We report calculated formation energies for 12 crystals that contain niobium. Calculations used SevenNet-l3i5 in SevenNet 0.13.0. The mean atomic mass is not a calculated quantity. It follows directly from the chemical formula. Whether each of these crystals can be made is not addressed by calculations of this kind, and some exist only in computation.

| crystal | structure | mean atomic mass (u) | formation energy (eV/atom) |
|---|---|---|---|
| ScNbO4 | P2/c | 33.64 | -3.0055 |
| ScNbO4 | P2_1 | 33.64 | -2.9680 |
| LiNbO3 | Pnma | 29.57 | -2.3988 |
| LiNbO2 | P3m1 | 32.96 | -2.1214 |
| TaNbAg2O6 | R3 | 58.56 | -1.8736 |
| Hf3NbN4 | Pm-3m | 85.55 | -1.5892 |
| HfNb3Se5O3 | Pmm2 | 75.01 | -1.3857 |
| NbSe2F | Amm2 | 67.46 | -1.1132 |
| TiNbAl2Ru4 | R-3m | 74.88 | -0.7253 |
| TiTaNbC3 | I4mm | 59.63 | -0.7215 |
| Ta2NbCo9 | P-3m1 | 82.10 | -0.2335 |
| Ta3Nb3HgSn | R3 | 142.61 | 0.0144 |

Among the listed crystals, formation energy is highest for Ta3Nb3HgSn (0.0144 eV/atom) and lowest for ScNbO4 (P2/c) (-3.0055 eV/atom). The data show a general trend of formation energy rising with mean atomic mass. For Hf3NbN4 and TiTaNbC3 the trend does not hold: Hf3NbN4 has the higher mean atomic mass (85.55 u, 59.63 u for TiTaNbC3), and its formation energy of -1.5892 eV/atom is lower than the -0.7215 eV/atom of TiTaNbC3. ScNbO4 (P2/c) and LiNbO3 also depart from the trend. ScNbO4 (P2/c) has the higher mean atomic mass (33.64 u against 29.57 u), but its formation energy is lower than that of LiNbO3 (-3.0055 eV/atom against -2.3988 eV/atom).